Below you'll find the density of states near the Fermi level and volume per atom of 9 crystals that contain technetium. Everything was calculated in Quantum ESPRESSO at the PBEsol level. The mean atomic mass follows directly from the chemical formula, so no calculation was needed for it.

```
crystal     structure  DOS within 0.2 eV of the Fermi level (states/eV per atom)  volume per atom (Å³)  mean atomic mass (u)
TcN         NiAs type                                                        0.6                   9.4                 55.50
TcN             Pm-3m                                                        0.6                  10.6                 55.50
SrCaScTcO6      F-43m                                                        0.5                  12.3                 36.56
OsTcO6         P4/mmm                                                        0.3                  13.0                 47.90
ReTcO6         P4/mmm                                                        0.3                  13.1                 47.40
TcSi            P2_13                                                        0.7                  13.2                 62.54
AlTc2          I4/mmm                                                        0.5                  13.8                 73.66
TiTc        CsCl type                                                        0.8                  14.4                 72.43
TcW3            Pm-3n                                                        0.9                  15.4                162.13
```

TcW3 has the largest volume per atom here, 15.4 Å³. At the other end is TcN (NiAs type), with 9.4 Å³. Roughly speaking, crystals with a larger volume per atom tend to have a higher mean atomic mass too. ReTcO6 and TcN (NiAs type) don't follow the trend. The volume per atom of ReTcO6 is 13.1 Å³, that of TcN (NiAs type) 9.4 Å³, yet ReTcO6 has the lower mean atomic mass: 47.40 u against 55.50 u.